What follows is a table of 7 crystals of space group Cc that contain oxygen with their Debye temperature, Young's modulus, mean nearest-neighbour distance and Poisson's ratio. None of the values is measured. All were calculated at the MACE-MPA-0 level using MACE 0.3.16.

| crystal | elastic Debye temperature (K) | Young's modulus (GPa) | mean nearest-neighbour distance (Å) | Poisson's ratio |
|---|---|---|---|---|
| Na4PbO3 | 224.3 | 32 | 2.24 | 0.295 |
| Na4GeO3 | 363.4 | 54 | 2.10 | 0.274 |
| TaSbO5 | 469.7 | 197 | 1.94 | 0.236 |
| Ti2N2O | 690.3 | 237 | 1.90 | 0.303 |
| Sc4Ga2Ge3O15 | 531.0 | 154 | 1.87 | 0.311 |
| Mg2SiSnO6 | 498.7 | 121 | 1.84 | 0.257 |
| Mg2SiGeO6 | 634.8 | 167 | 1.76 | 0.225 |

The Debye temperature spans from 224.3 K for Na4PbO3 up to 690.3 K for Ti2N2O. There is a tendency here: where the Young's modulus is higher, the Debye temperature is mostly higher as well. The tendency does not always hold. For TaSbO5 the Young's modulus is 197 GPa, for Sc4Ga2Ge3O15 it is 154 GPa. The Debye temperature of TaSbO5 is 469.7 K, which is lower than the 531.0 K of Sc4Ga2Ge3O15.